**Computed change in volume per atom and distance to the site's neighbours for aluminium-doped crystals**

The following table gives change in volume per atom and distance to the site's neighbours for 10 aluminium-doped crystals. The values were obtained from MACE-MPA-0 calculations performed with MACE.

| crystal | crystal structure | defect | change in volume (%) | mean distance to neighbours (Å) |
|---|---|---|---|---|
| Ge7Pb | P3m1 | Al-doped, cell of 32 atoms | 0.268 | 2.51 |
| Nb3In | Pm-3n | Al-doped, cell of 32 atoms | -0.861 | 2.86 |
| WSi2 | I4/mmm | Al-doped, cell of 27 atoms | 0.598 | 2.64 |
| Cu2ZnSnS4 | I-4 | Al-doped, cell of 32 atoms | -1.776 | 2.29 |
| Mg4ZnO5 | C2/m | Al-doped, cell of 30 atoms | 0.728 | 1.99 |
| SnTe | Immm | Al-doped, −2% biaxial strain in the (110) plane, cell of 32 atoms | -0.792 | 2.99 |
| Sc2InN3 | I4/mmm | Al-doped, cell of 30 atoms | -1.602 | 2.17 |
| HfTi3Si8 | Amm2 | Al-doped, cell of 36 atoms | 0.152 | 2.79 |
| NbSiC2 | P6_3mc | Al-doped, cell of 32 atoms | 0.329 | 2.05 |
| MgZn2O3 | P31m | Al-doped, cell of 36 atoms | -0.247 | 1.81 |

Among the crystals listed, Al-doped SnTe has the largest distance to the site's neighbours (2.99 Å) and Al-doped MgZn2O3 the smallest (1.81 Å). The distance to the site's neighbours and the change in volume per atom of these crystals do not appear to be related in any systematic way. Averaged over the 3 crystals that contain zinc, the distance to the site's neighbours is 2.03 Å. For the remaining crystals the mean is 2.57 Å.